Table of density and mean nearest-neighbour distance for crystals of space group P-6m2

This table lists the density and mean nearest-neighbour distance of 12 crystals of space group P-6m2, calculated with PBEsol in Quantum ESPRESSO 7.5. The mean atomic mass isn't a calculated result. It follows directly from the formula.

| crystal | mean atomic mass (u) | density (g/cm³) | mean nearest-neighbour distance (Å) |
|---|---|---|---|
| KSrSiO3F | 31.69 | 2.9 | 1.96 |
| Co4AsC2Cl | 46.27 | 7.3 | 2.08 |
| Mg2MoBrN2 | 42.08 | 5.1 | 2.21 |
| TaNb4N5 | 62.26 | 9.7 | 2.21 |
| Ti4AlCdC2 | 44.36 | 5.2 | 2.30 |
| LaAgF4 | 53.80 | 6.9 | 2.38 |
| LaZnNi4 | 73.18 | 8.5 | 2.50 |
| FeNiIr2 | 124.74 | 16.6 | 2.54 |
| In2Ni3Au | 100.45 | 10.2 | 2.57 |
| RhRu3 | 101.53 | 12.6 | 2.62 |
| K10N3Cl | 33.46 | 1.6 | 2.85 |
| MgPb2 | 146.23 | 8.9 | 3.25 |

FeNiIr2 comes out on top for density with 16.6 g/cm³, while K10N3Cl sits at the bottom with 1.6 g/cm³. There is a general tendency here: the mean atomic mass is mostly higher where the density is higher. Not every pair fits. The density of In2Ni3Au is higher than that of MgPb2 (10.2 g/cm³ against 8.9 g/cm³), and still the mean atomic mass of In2Ni3Au is lower (100.45 u against 146.23 u). Although its atoms are heavier, MgPb2 is less dense than In2Ni3Au. This comes down to volume per atom, which is 27.3 Å³ for MgPb2 and 16.3 Å³ for In2Ni3Au. Density is mean atomic mass over volume per atom, and here the difference in volume outweighs the difference in mass. On average, the density is 11.8 g/cm³ for the 3 crystals that contain nickel and 6.7 g/cm³ for the rest.